This table holds calculated product of resistivity and mean free path, Drude plasma energy and volume per atom for 8 crystals that contain iridium. The calculations used PBE and were run in VASP 6.6.1.

| crystal | resistivity × mean free path (×10⁻¹⁶ Ω m²) | Drude plasma energy (eV) | volume per atom (Å³) |
|---|---|---|---|
| Co3Ir (Imm2) | 7.71 | 4.9 | 12.0 |
| Co3Ir (P-6m2) | 6.92 | 5.6 | 12.1 |
| Rh3Ir (Cu3Au type) | 3.64 | 9.2 | 14.1 |
| RhIr (P4/nmm) | 4.25 | 8.7 | 14.3 |
| CuAgIrMo (P3m1) | 10.23 | 5.8 | 15.2 |
| AlCuIr (half-Heusler) | 14.02 | 4.6 | 15.4 |
| Ag3Ir (Cu3Au type) | 8.77 | 5.5 | 16.8 |
| LaIrSi3 (I4mm) | 19.61 | 3.9 | 18.3 |

Crystals with a larger product of resistivity and mean free path mostly have a larger volume per atom as well. The tendency does not hold for Co3Ir (Imm2) and Rh3Ir. Here Co3Ir (Imm2) has the larger product of resistivity and mean free path, 7.71 ×10⁻¹⁶ Ω m² against 3.64 ×10⁻¹⁶ Ω m², but a smaller volume per atom, 12.0 Å³ against 14.1 Å³. Of all crystals listed, LaIrSi3 has the largest volume per atom (18.3 Å³) and Co3Ir (Imm2) the smallest (12.0 Å³).